**Effective electron mass and band gap of crystals of space group R3m**

GPAW was used with GLLB-SC to calculate effective electron mass and band gap. The calculations cover 7 crystals of space group R3m. The table below gives the results. The structures used here come from a prior relaxation with PBE+D3(BJ). The column for mean atomic mass does not come from the calculations. It is derived from the formula of each crystal.

| crystal | electron mass (mₑ) | mean atomic mass (u) | band gap (eV) |
|---|---|---|---|
| As2Te2S | 0.077 | 87 | 0.46 |
| GePbAsP | 0.348 | 96 | 0.79 |
| MoSe2 | 0.558 | 85 | 1.18 |
| Bi2Te2S | 0.164 | 141 | 1.20 |
| CaMgPI | 0.458 | 56 | 3.47 |
| CaMgPBr | 0.473 | 44 | 3.55 |
| CaMgPCl | 0.482 | 33 | 3.58 |

The band gap ranges from 0.46 eV for As2Te2S to 3.58 eV for CaMgPCl. The data show an inverse tendency. A higher mean atomic mass generally comes with a smaller band gap. The tendency does not hold for every pair. For Bi2Te2S, the mean atomic mass is higher than for As2Te2S (141 u and 87 u), but the band gap is larger (1.20 eV and 0.46 eV). Going down the group in the series CaMgPCl 3.58 eV, CaMgPBr 3.55 eV, CaMgPI 3.47 eV, the band gap decreases at every step. Consider the 3 crystals that contain calcium. Their band gap averages 3.53 eV. The remaining crystals average 0.91 eV.